Calculations with LDA in VASP 6.6.1 give the volume per atom, minimum direct gap and density of the 15 crystals of space group P3m1 that contain nitrogen listed in the table below. One column stands apart: the mean atomic mass is fixed by the formula and is not a result of the calculations.

```
crystal    volume per atom (Å³)  mean atomic mass (u)  minimum direct gap (eV)  density (g/cm³)
ZrPbN2                    19.23                 81.61                      0.9            7.048
HfZnN2                    11.55                 67.97                      2.8            9.768
LuYGaN3                   11.91                 62.60                      1.7            8.728
MgHfN2                    11.99                 57.70                      3.2            7.993
AlIn3N4                   13.87                 53.43                      0.3            6.395
AlGaIn4N6                 13.61                 53.34                      0.4            6.508
YGa5N6                    12.03                 43.46                      1.8            6.001
Sc2InN3                   14.27                 41.13                      1.8            4.786
Ga2InBN4                  10.71                 40.14                      1.1            6.221
MgZrN2                    12.30                 35.89                      2.9            4.844
Al3InN4                   11.41                 31.47                      1.5            4.580
AlGaBN3                    9.07                 24.92                      3.6            4.565
ScAl3N4                   11.12                 22.74                      2.9            3.395
ScAl2BN4                  10.05                 20.72                      2.0            3.422
Al5BPN5                   10.59                 20.56                      1.6            3.225
```

A higher mean atomic mass mostly goes together with a larger volume per atom in this table, although some crystals depart from this. One departure from the rule is found in HfZnN2, whose mean atomic mass of 67.97 u is higher than the 41.13 u of Sc2InN3, while its volume per atom of 11.55 Å³ is smaller than the 14.27 Å³ of Sc2InN3.